### Calculated volume per atom and degree of spin polarisation near the Fermi level of crystals that contain oxygen

The following table contains the volume per atom and degree of spin polarisation near the Fermi level of 12 crystals that contain oxygen. None of the values are measured. They were obtained from calculations with vdW-DF-cx in SIESTA.

```
crystal    structure  volume per atom (Å³)  degree of spin polarisation (%)
ScFeBi2O6       C2/m                 12.54                            76.98
Mg2Co3O5       I-4m2                 11.42                            36.31
AlFeBi2O6       C2/m                 11.06                            57.53
ZnCoO2         P-6m2                 11.10                            92.51
ZnFeO2         P-6m2                 11.40                            96.38
CrO2        P4_2/mnm                  9.36                           100.00
TiAl3O6           R3                  9.20                           100.00
TiGa3O6           R3                 10.27                            92.05
FeRuBi2O6       C2/m                 12.17                            30.45
MnZnO2         P-6m2                 11.97                            80.49
Sr2TaFeO6     P4/mmm                 12.38                            43.62
CaCoO2        P4/mmm                 11.24                            74.24
```

In general, the degree of spin polarisation near the Fermi level is lower where the volume per atom is larger, with some exceptions. A case that does not fit is that of ScFeBi2O6 and Mg2Co3O5. The volume per atom is 12.54 Å³ for ScFeBi2O6 and 11.42 Å³ for Mg2Co3O5, and the degree of spin polarisation near the Fermi level is 76.98 % and 36.31 %, so the crystal with the larger volume per atom here has the higher degree of spin polarisation near the Fermi level. The same kind of departure appears when ZnFeO2 is compared with AlFeBi2O6. At 11.40 Å³, the volume per atom of ZnFeO2 is larger than that of AlFeBi2O6, which is 11.06 Å³, but the degree of spin polarisation near the Fermi level of ZnFeO2, at 96.38 %, is higher than the value of 57.53 % for AlFeBi2O6.